The values in this table are calculated electron affinity, minimum direct gap and surface energy for 11 films that contain sulfur, obtained with r2SCAN as implemented in VASP.

```
crystal         crystal structure    film  electron affinity (eV)  minimum direct gap (eV)  surface energy (J/m²)
LaSO(110)                    Cmce  10.9 Å                   1.597                     2.33                    1.0
SrS(001)                rock salt  12.0 Å                   1.789                     2.95                    0.5
Cs2S3(100)                 Cmc2_1  15.1 Å                   2.518                     1.76                    0.2
Pb2SeS(110)                P4/mmm   6.0 Å                   2.701                     1.90                    0.1
NaS(11-20)               P6_3/mmc  11.2 Å                   2.721                     1.62                    0.5
CuAgS(010)                   Pnma   5.9 Å                   3.648                     1.96                    0.3
BiS2(001)                    C2/m  13.2 Å                   3.710                     1.75                    0.2
MgS2(11-20)                  R-3m   4.0 Å                   3.809                     2.30                    0.5
MgCdS2(11-20)                R-3m  11.4 Å                   4.032                     1.31                    0.8
Li2GePbS4(100)              I-42m  13.0 Å                   4.183                     2.40                    0.5
Cd3SeS2(110)               Cmc2_1  12.6 Å                   4.296                     1.96                    0.4
```

SrS(001) has the largest minimum direct gap, 2.95 eV, while MgCdS2(11-20) has the smallest, 1.31 eV. Here the minimum direct gap shows no consistent relation to the surface energy.